Using VASP 6.6.1 with PBEsol, we calculated the surface energy, mean nearest-neighbour distance and work function of 12 films with (010) faces that contain nickel. The table summarises these values.

| crystal | crystal structure | film | surface energy (J/m²) | mean nearest-neighbour distance (Å) | work function (eV) |
|---|---|---|---|---|---|
| CoNiB2(010) | Amm2 | 5.7 Å | 3.17 | 1.903 | 5.0 |
| Fe2Co2NiPt(010) | Amm2 | 7.3 Å | 2.68 | 2.454 | 4.8 |
| Ti2Ni2SiGe(010) | P2_1/m | 5.5 Å | 2.63 | 2.377 | 4.6 |
| CoNiGe2(010) | Pmn2_1 | 15.9 Å | 2.45 | 2.326 | 4.7 |
| Ni2Pd3PtSi3(010) | Amm2 | 15.9 Å | 2.15 | 2.342 | 4.8 |
| TiNiGe(010) | Pnma | 3.7 Å | 2.11 | 2.356 | 4.5 |
| NiCu3(010) | C2/m | 6.3 Å | 2.09 | 2.418 | 4.6 |
| Hf2NiCu(010) | Amm2 | 9.7 Å | 2.06 | 2.562 | 3.8 |
| Al3Ni2Cu(010) | Cmmm | 6.1 Å | 1.73 | 2.459 | 4.7 |
| TiNiS2(010) | Imm2 | 16.9 Å | 1.52 | 2.270 | 4.9 |
| NiGe(010) | Pnma | 3.4 Å | 1.50 | 2.349 | 4.9 |
| Al3Ni(010) | P2_1/m | 8.6 Å | 1.30 | 2.442 | 4.3 |

There is a general tendency for the work function to be smaller in crystals whose mean nearest-neighbour distance is larger. An exception appears with Fe2Co2NiPt(010) and TiNiGe(010). The work function of Fe2Co2NiPt(010) is larger (4.8 eV, against 4.5 eV for TiNiGe(010)), even though Fe2Co2NiPt(010) has the larger mean nearest-neighbour distance (2.454 Å, against 2.356 Å). Al3Ni2Cu(010) and Ti2Ni2SiGe(010) form a further exception. The mean nearest-neighbour distance of Al3Ni2Cu(010) is larger (2.459 Å against 2.377 Å for Ti2Ni2SiGe(010)), while the work function of Al3Ni2Cu(010) is larger, with 4.7 eV against 4.6 eV. For the mean nearest-neighbour distance, the two extremes are Hf2NiCu(010), at 2.562 Å, and CoNiB2(010), at 1.903 Å.